I used UPET with PET-OMAD-S to calculate the bulk modulus, estimated Vickers hardness and elastic constant C11 for 13 crystals of space group P3m1. The table gives the values I obtained.

| crystal | bulk modulus (GPa) | estimated Vickers hardness (GPa) | C11 (GPa) |
|---|---|---|---|
| GaBN2 | 241 | 19.4 | 375 |
| Al2Ga3BN6 | 202 | 11.1 | 288 |
| B3AsPN | 177 | 16.9 | 290 |
| InAlN2 | 159 | 10.7 | 253 |
| InBP2 | 89 | 6.8 | 126 |
| GaBAs2 | 89 | 8.0 | 156 |
| Al3BAs2P2 | 85 | 6.6 | 140 |
| Si7Ge | 83 | 7.3 | 151 |
| GaInP2 | 69 | 5.2 | 115 |
| AlGa2As3 | 65 | 5.6 | 122 |
| Ga3SbAs2 | 56 | 5.1 | 107 |
| GaInBSb3 | 54 | 3.7 | 81 |
| Ga2InSb3 | 45 | 3.5 | 80 |

The elastic constant C11 ranges from 80 GPa for Ga2InSb3 to 375 GPa for GaBN2. As far as I can see, the estimated Vickers hardness tends to be higher where the elastic constant C11 is higher, with some exceptions. I noticed at least one case that does not fit. With 140 GPa, the elastic constant C11 of Al3BAs2P2 is higher than the 126 GPa of InBP2, but the estimated Vickers hardness of Al3BAs2P2 is lower, at 6.6 GPa against 6.8 GPa. I split the table into the 4 crystals that contain nitrogen and the rest. The first group has a mean elastic constant C11 of 302 GPa, the second one of 120 GPa.